### Table of electron affinity, ionisation energy and minimum direct gap for films with (110) faces

The following table gives calculated values of electron affinity, ionisation energy and minimum direct gap for 10 films with (110) faces. All calculations used LDA and were run in GPAW 26.7.0. The crystal structures were relaxed beforehand with HSE06.

```
crystal        crystal structure    film  electron affinity (eV)  ionisation energy (eV)  minimum direct gap (eV)
Sr2SnO4(110)                Cmce  13.0 Å                   3.200                    5.57                     2.44
CdSn4Se5(110)               I4/m  13.2 Å                   4.112                    4.51                     0.69
Pb3TeSe2(110)               P2/m   3.8 Å                   4.034                    4.26                     0.23
Cu2SiS3(110)              Cmc2_1  16.3 Å                   4.011                    5.46                     1.59
Cs4TlCl5(110)                 I4  22.7 Å                   1.319                    5.26                     3.94
In2GeTe(110)               I-42d   9.0 Å                   3.948                    4.71                     0.76
Ba3ZnN2O(110)             P4/mmm  14.4 Å                   2.471                    2.70                     0.23
AlWO4(110)                  C2/m  14.5 Å                   4.974                    5.70                     0.72
Ga2GeTe(110)               I-42d   8.4 Å                   4.252                    4.83                     0.91
SiN2(110)                   Pa-3   9.4 Å                   5.139                    5.89                     0.95
```

The ionisation energy is highest for SiN2(110) and lowest for Ba3ZnN2O(110), at 5.89 eV and 2.70 eV respectively. Crystals with a larger minimum direct gap tend to have a higher ionisation energy as well. The trend does not hold for every pair. Cs4TlCl5(110) has the larger minimum direct gap (3.94 eV against 0.72 eV), yet its ionisation energy is lower than that of AlWO4(110) (5.26 eV against 5.70 eV). Another counterexample follows from the values for Sr2SnO4(110) and SiN2(110). The minimum direct gap is 2.44 eV for Sr2SnO4(110) and 0.95 eV for SiN2(110), and the ionisation energy is 5.57 eV for Sr2SnO4(110) and 5.89 eV for SiN2(110), so Sr2SnO4(110) has the larger minimum direct gap but its ionisation energy is lower.